VASP 6.6.1 was used with PBEsol to calculate the maximum gap near the Fermi level and distance to the site's neighbours of the 12 point defects in crystals that contain oxygen tabulated below.

```
crystal    crystal structure                                         defect  max. gap near the Fermi level (eV)  mean distance to neighbours (Å)
BeO                 P4_2/mnm                      B-doped, cell of 32 atoms                                 6.7                            1.512
Sc2AlInO6                 R3                     Mg-doped, cell of 40 atoms                                 3.8                            2.117
SiGeN2O                   Cm                      F-doped, cell of 30 atoms                                 3.3                            1.823
SrTiO3                I4/mcm                     Hf-doped, cell of 40 atoms                                 2.1                            2.038
CdH2O2                    Cm                     Mg-doped, cell of 30 atoms                                 1.8                            2.131
MgZnO2                    P2                                       12.5% Ga                                 1.5                            2.058
MgZn2O3                 Imm2  10% Al, +1% biaxial strain in the (100) plane                                 1.4                            1.805
BaSrTi2O6                R3m                                         25% Bi                                 1.2                            2.200
GaIn3O6                   R3                     Sn-doped, cell of 40 atoms                                 1.1                            2.125
InGaZnO4                 R3m                     Cd-doped, cell of 28 atoms                                 0.9                            2.140
Ta2O5                   C2/m                                           5% P                                 0.9                            2.427
HfWO5                 Pmc2_1                                          10% P                                 0.7                            2.397
```

Sorting the table by distance to the site's neighbours shows that the maximum gap near the Fermi level is mostly smaller where the distance to the site's neighbours is larger, though not in every case. Mg-doped Sc2AlInO6 and MgZn2O3 with 10% Al go against this tendency. The distance to the site's neighbours of Mg-doped Sc2AlInO6 is larger (2.117 Å compared with 1.805 Å), but its maximum gap near the Fermi level, at 3.8 eV, is larger than the 1.4 eV of MgZn2O3 with 10% Al. Mg-doped Sc2AlInO6 and Sn-doped GaIn3O6 have nearly the same distance to the site's neighbours (2.117 Å and 2.125 Å) but clearly different values of maximum gap near the Fermi level (3.8 eV and 1.1 eV).